### Computed outward shift of the neighbours and maximum shift of a host atom for a set of point defects in crystals that contain sulfur

This table shows the outward shift of the neighbours and maximum shift of a host atom of 11 point defects in crystals that contain sulfur. None of the values is measured: all were calculated in LAMMPS with Stillinger-Weber.

| crystal | crystal structure | defect | mean outward shift of neighbours (Å) | max. shift of a host atom (Å) |
|---|---|---|---|---|
| Cd5HgS6 | P3m1 | Cd vacancy (site 4 of 5), cell of 35 atoms | 0.00 | 0.004 |
| Mo3Se2S4 | – | S-on-Se antisite (site 2 of 2), sheet, cell of 27 atoms | −0.02 | 0.038 |
| Cd2SeS | P-4m2 | Se vacancy, cell of 31 atoms | −0.03 | 0.038 |
| ZnS | wurtzite | S vacancy, −1% biaxial strain in the (0001) plane, cell of 35 atoms | −0.07 | 0.066 |
| Zn2CdS3 | R3 | Cd vacancy (site 2 of 2), cell of 23 atoms | −0.04 | 0.072 |
| Cd3SeS2 | P3m1 | Se vacancy (site 1 of 2), cell of 35 atoms | −0.06 | 0.073 |
| Cd4Te2SeS | R3m | S-on-Se antisite, cell of 32 atoms | −0.06 | 0.073 |
| Zn6TeSe3S2 | P3m1 | Se-on-S antisite (site 2 of 2), cell of 36 atoms | 0.07 | 0.078 |
| Zn2Hg2Te3S | Pm | S-on-Te antisite (site 2 of 3), cell of 32 atoms | −0.19 | 0.215 |
| Zn4TeSeS2 | P3m1 | Te vacancy (site 1 of 2), cell of 47 atoms | −0.16 | 0.220 |
| Zn2TeS | R3m | S-on-Te antisite, cell of 28 atoms | −0.21 | 0.222 |

The outward shift of the neighbours of the Se-on-S antisite in Zn6TeSe3S2, 0.07 Å, is the largest in the table, while that of the S-on-Te antisite in Zn2TeS, −0.21 Å, is the smallest. The outward shift of the neighbours and the maximum shift of a host atom tend to move in opposite directions: where the outward shift of the neighbours is larger, the maximum shift of a host atom is mostly smaller. An exception is the Se-on-S antisite in Zn6TeSe3S2. Its outward shift of the neighbours (0.07 Å) is larger than that of the S vacancy in ZnS (−0.07 Å), while its maximum shift of a host atom (0.078 Å) is larger than that of the S vacancy in ZnS (0.066 Å). The mean outward shift of the neighbours is −0.11 Å for the 5 crystals that contain tellurium, and −0.04 Å for those that do not.